### The density and volume per atom of crystals that contain germanium

Using GPAW and the PBEsol+D3 method, we computed the density and volume per atom for 6 crystals that contain germanium, and the table gathers them in one place. Only the mean atomic mass does not come from the calculations, since it is determined by the formula.

| crystal | density (g/cm³) | volume per atom (Å³) | mean atomic mass (u) |
|---|---|---|---|
| Cu3Ge (P-6m2) | 8.828 | 12.4 | 65.8 |
| Ni3Ge (Cu3Au type) | 9.613 | 10.7 | 62.2 |
| Fe2Ge (P6/mmm) | 8.474 | 12.0 | 61.4 |
| Fe3Ge (Cu3Au type) | 8.784 | 11.3 | 60.0 |
| Fe3Ge (Fm-3m) | 9.015 | 11.1 | 60.0 |
| MgAl2Ge2 (P-3m1) | 3.821 | 19.4 | 44.7 |

The volume per atom ranges from 10.7 Å³ for Ni3Ge up to 19.4 Å³ for MgAl2Ge2. There is a general tendency in the table for a higher density to go along with a smaller volume per atom.

One exception is Cu3Ge. Its density of 8.828 g/cm³ is higher than the 8.474 g/cm³ of Fe2Ge, but its volume per atom, at 12.4 Å³, is larger than that of Fe2Ge, at 12.0 Å³. The atoms of Cu3Ge occupy more space than those of Fe2Ge, yet Cu3Ge is still the denser crystal. This is because its atoms are heavier on average: 65.8 u for Cu3Ge against 61.4 u for Fe2Ge. If we separate the 3 crystals that contain iron from the rest, the mean volume per atom comes to 11.5 Å³ for that group and 14.2 Å³ for the others.